For 12 films that contain oxygen, the minimum direct gap, electron affinity and ionisation energy below were calculated with r2SCAN in the unnamed code. Crystal structures come from a prior relaxation with PBEsol.

```
crystal          crystal structure    film  minimum direct gap (eV)  electron affinity (eV)  ionisation energy (eV)
RuWO4(100)                 P-42_1m   9.5 Å                      0.5                   5.578                   5.797
Cu2O(111)                    Pn-3m   4.9 Å                      1.0                   4.253                   5.236
Ta2O5(010)                    Pmmn  19.5 Å                      2.4                   4.423                   5.878
YAlO3(11-20)                  R-3c   7.9 Å                      4.6                   2.091                   6.736
Sc2Si2O7(110)                 C2/m  10.1 Å                      4.9                   2.744                   7.543
SiO2(010)                   Pna2_1   7.0 Å                      4.3                   4.072                   8.310
Ba2LaTaO6(010)                C2/m  12.1 Å                      3.0                   2.156                   5.130
LaCoO3(11-20)                 R-3c   8.1 Å                      0.3                   4.940                   5.277
MgGaInO4(11-20)                R3m   6.7 Å                      2.4                   3.985                   6.346
Ca3CdO4(110)                P4/mmm   9.5 Å                      2.7                   1.872                   4.265
ScInO3(11-20)                  R3c   8.1 Å                      2.6                   4.261                   6.835
CdSnO3(11-20)                  R-3   5.5 Å                      1.9                   5.100                   6.936
```

Crystals with a larger electron affinity mostly have a smaller minimum direct gap. Sc2Si2O7(110) runs against this: its electron affinity is larger than that of Ca3CdO4(110) (2.744 eV against 1.872 eV), but its minimum direct gap is larger (4.9 eV against 2.7 eV).